Computed change in volume per atom and maximum gap near the Fermi level of point defects in crystals that contain oxygen

This data set lists the change in volume per atom and maximum gap near the Fermi level of 18 point defects in crystals that contain oxygen, all calculated with PBEsol in the unnamed plane-wave code.

| crystal | crystal structure | defect | change in volume (%) | max. gap near the Fermi level (eV) |
|---|---|---|---|---|
| TiNi4GeO8 | F-43m | 3.12% N | −0.252 | 0.4 |
| Ag2SeO4 | Fddd | Li-doped, cell of 28 atoms | −1.966 | 0.4 |
| Ba2TiSnO6 | Amm2 | N-doped, cell of 30 atoms | 0.405 | 1.1 |
| ZnCdSn2O6 | R3 | In-doped, cell of 40 atoms | 0.205 | 1.1 |
| MoO3 | P2_1/c | W-doped, cell of 32 atoms | −0.076 | 1.3 |
| PbTiO3 | P4mm | Ir-doped, cell of 40 atoms | 1.151 | 1.4 |
| Ta2O5 | Pmmn | 25% Lu | 2.889 | 1.7 |
| Ba4Ti2PtO10 | Cmce | K-doped, cell of 34 atoms | 0.458 | 2.1 |
| ZrO2 | P2_1/c | W-doped, cell of 24 atoms | −1.203 | 2.7 |
| AlBiO3 | R3c | Sb-doped, cell of 40 atoms | 0.260 | 2.7 |
| Ca2SnO4 | Pbam | Ge-doped, cell of 56 atoms | −1.184 | 2.8 |
| La2Si2O7 | P2_1/m | 12.5% Bi | 1.782 | 2.9 |
| Y2TaNbO8 | C2 | Br-doped, cell of 24 atoms | 6.024 | 3.0 |
| K3TaO8 | I-42m | Hf-doped, cell of 48 atoms | 0.910 | 3.2 |
| Ba2ZrHfO6 | P4/mmm | 16.7% F | 1.662 | 3.4 |
| MgAl2O4 | Cmcm | 6.25% S | 7.209 | 3.8 |
| SiGeO4 | C222_1 | Al-doped, cell of 24 atoms | 3.956 | 4.2 |
| BeO | wurtzite | 2.78% P | 3.028 | 4.3 |

- MgAl2O4 with 6.25% S has the largest change in volume per atom in this set, 7.209 %, while Li-doped Ag2SeO4 has the smallest, −1.966 %.
- There is a tendency, with some exceptions, for the maximum gap near the Fermi level to be larger in crystals where the change in volume per atom is larger.
- N-doped Ba2TiSnO6 and W-doped ZrO2 go against this tendency. The change in volume per atom of N-doped Ba2TiSnO6 (0.405 %) is larger than that of W-doped ZrO2 (−1.203 %), yet its maximum gap near the Fermi level (1.1 eV) is smaller than the maximum gap near the Fermi level of W-doped ZrO2 (2.7 eV).
- For the 3 crystals in the table that contain tantalum, the change in volume per atom averages 3.274 %, while the remaining crystals average 1.029 %.